## Calculated formation energies for a set of crystals of space group C2/m

For 9 crystals of space group C2/m, the formation energies listed in the table are results of calculations carried out with GPAW at the PBE+D3(BJ) level. Unlike the other entries, the mean atomic mass is taken from the formula rather than from the calculations.

| crystal | formation energy (eV/atom) | mean atomic mass (u) |
|---|---|---|
| InSe | -0.486 | 96.90 |
| In4Te4SeS | -0.302 | 108.07 |
| ZrTi2SnS8 | -1.205 | 46.85 |
| Pt2Se3S | -0.384 | 109.86 |
| In4Te3S3 | -0.417 | 93.83 |
| SnSeS | -0.457 | 76.58 |
| HfPtTe4 | -0.463 | 147.33 |
| WMoS4 | -0.994 | 68.01 |
| NiPtO4 | -0.530 | 52.96 |

The highest formation energy in the set belongs to In4Te4SeS (-0.302 eV/atom), and the lowest to ZrTi2SnS8 (-1.205 eV/atom). The data suggest that the mean atomic mass is generally higher in crystals whose formation energy is higher. One pair that goes against it is In4Te4SeS and HfPtTe4. Although In4Te4SeS has the higher formation energy, -0.302 eV/atom compared with -0.463 eV/atom, its mean atomic mass of 108.07 u is lower than the 147.33 u of HfPtTe4. Likewise, SnSeS has a higher formation energy than InSe, with -0.457 eV/atom against -0.486 eV/atom, but its mean atomic mass of 76.58 u is nonetheless lower than that of InSe, which is 96.90 u.